Entries: 9 crystals of space group Cm. For each, formation energy, density, density of states near the Fermi level and volume per atom as calculated with PBEsol (VASP 6.6.1).

```
crystal	formation energy (eV/atom)	density (g/cm³)	DOS within 0.2 eV of the Fermi level (states/eV per atom)	volume per atom (Å³)
Ta2V3CN4	-1.1089	10.2	0.5	9.48
Al4SbN3	-0.7150	3.8	0.2	14.82
TaWMoP3	-0.7385	10.5	0.5	14.63
InSbTe2S	-0.0015	6.2	0.5	27.84
GaBPN	-0.1836	4.3	0.1	12.01
AlGa3As2N2	-0.1859	5.2	0.1	16.58
AlB4As2N3	-0.3685	4.3	0.2	10.12
Al2Ga2SbN3	-0.4260	4.4	0.2	16.71
Sn7C	0.4188	6.1	0.3	28.61
```

Where the density of states near the Fermi level is higher, the density is mostly higher too. Al4SbN3 and AlGa3As2N2 go against the trend. Density of states near the Fermi level: 0.2 states/eV per atom and 0.1 states/eV per atom. Density: 3.8 g/cm³ and 5.2 g/cm³, so the density of Al4SbN3 is lower. The highest density belongs to TaWMoP3 (10.5 g/cm³) and the lowest to Al4SbN3 (3.8 g/cm³).